This data set lists the density of states near the Fermi level and formation energy of 7 crystals that contain silver. All values were calculated with PBEsol in VASP.

```
crystal      structure  DOS within 0.2 eV of the Fermi level (states/eV per atom)  formation energy (eV/atom)
In2Ni4CuAg          Pm                                                       0.52                       -0.04
In4Ag3Bi            Pm                                                       0.36                        0.01
NbAgP2            R-3m                                                       0.37                       -0.20
Mg3Ag2P2S       P4/mmm                                                       0.37                       -0.51
Cu4Ag3Pt          Pmm2                                                       0.25                        0.03
TaAg3       Cu3Au type                                                       1.79                        0.63
Ni4CuAgSb2          Pm                                                       0.60                       -0.04
```

There is no discernible trend connecting density of states near the Fermi level with formation energy in this set. Across the set, density of states near the Fermi level ranges from 0.25 states/eV per atom for Cu4Ag3Pt to 1.79 states/eV per atom for TaAg3.